### Crystals of two elements: calculated elastic constant C44 and volume per atom

The following table summarises elastic constant C44 and volume per atom for 7 crystals of two elements. The values were computed in UPET at the PET-OMat-S+D3(BJ) level.

| crystal | structure | C44 (GPa) | volume per atom (Å³) |
|---|---|---|---|
| MgO | zinc blende | 81.0 | 12.0 |
| Ge3N4 | P6_3/m | 60.7 | 12.5 |
| InN | zinc blende | 79.9 | 15.8 |
| InP | zinc blende | 41.1 | 25.6 |
| InAs | zinc blende | 34.7 | 28.6 |
| Ga2Te5 | I4/m | 19.9 | 30.3 |
| InSb | zinc blende | 18.6 | 35.2 |

Crystals with a higher elastic constant C44 tend to have a smaller volume per atom, though not without exceptions. One departure from this is found for InN compared with Ge3N4. The elastic constant C44 is higher for InN (79.9 GPa against 60.7 GPa), but the volume per atom is larger (15.8 Å³ against 12.5 Å³). Of the crystals listed, InSb has the largest volume per atom, at 35.2 Å³, and MgO the smallest, at 12.0 Å³.